Below are the distance to the site's neighbours, maximum gap near the Fermi level and change in volume per atom for 8 barium-doped crystals, calculated with r2SCAN as implemented in VASP.

| crystal | crystal structure | defect | mean distance to neighbours (Å) | max. gap near the Fermi level (eV) | change in volume (%) |
|---|---|---|---|---|---|
| Sr2ZrTiO6 | I4/m | Ba-doped, cell of 30 atoms | 2.88 | 3.03 | 1.2 |
| CsCl | rock salt | Ba-doped, cell of 32 atoms | 3.14 | 5.26 | -1.7 |
| Hf3N4 | I-43d | Ba-doped, cell of 28 atoms | 2.67 | 1.70 | 10.6 |
| K2Ge2Pb2O7 | P-3 | Ba-doped, cell of 39 atoms | 2.76 | 3.36 | -1.6 |
| Sr4Te3S | Pm-3m | Ba-doped, cell of 32 atoms | 3.36 | 2.24 | 1.2 |
| Mg2C3 | Pnnm | Ba-doped, cell of 30 atoms | 2.71 | 1.64 | 6.4 |
| K2ZrO3 | Pnma | Ba-doped, cell of 24 atoms | 2.75 | 4.15 | 1.8 |
| RbH | rock salt | Ba-doped, cell of 54 atoms | 2.75 | 3.17 | -0.1 |

- The change in volume per atom spans from -1.7 % for Ba-doped CsCl up to 10.6 % for Ba-doped Hf3N4.
- On the whole, a larger change in volume per atom goes along with a smaller maximum gap near the Fermi level in this set.
- This does not hold for Ba-doped K2ZrO3 and Ba-doped RbH: the change in volume per atom of Ba-doped K2ZrO3 is larger (1.8 % compared with -0.1 %), but its maximum gap near the Fermi level is larger, 4.15 eV against 3.17 eV.